The table below lists the work function and density of states near the Fermi level of 7 films that contain hafnium, as calculated with PBE in VASP.

| crystal | crystal structure | film | work function (eV) | DOS within 0.2 eV of the Fermi level (states/eV per atom) |
|---|---|---|---|---|
| HfRh3(111) | Cu3Au type | 4.5 Å | 4.552 | 1.221 |
| Hf2TiN3(010) | Immm | 8.9 Å | 2.291 | 0.507 |
| HfTi3(110) | Pmmm | 7.3 Å | 4.513 | 2.076 |
| HfNbN2(010) | C2/m | 7.7 Å | 3.967 | 0.607 |
| Hf3CN2(110) | I4/mmm | 9.2 Å | 2.543 | 0.198 |
| Hf5Ta2Nb3C10(11-20) | – | 8 Å, Ta at the surface | 3.705 | 0.298 |
| Hf2TaC3(001) | I4/mmm | 13.7 Å | 3.335 | 0.185 |

In general, crystals with a higher density of states near the Fermi level also have a larger work function, although the relation is not strict. The tendency is not followed by Hf2TiN3(010) and Hf2TaC3(001). Here Hf2TiN3(010) has the higher density of states near the Fermi level, 0.507 states/eV per atom compared with 0.185 states/eV per atom, while its work function of 2.291 eV is smaller than the value of 3.335 eV for Hf2TaC3(001). The work function ranges from 2.291 eV for Hf2TiN3(010) to 4.552 eV for HfRh3(111). Averaged over the 3 crystals that contain nitrogen, the work function is 2.934 eV. For the others, the average is 4.026 eV.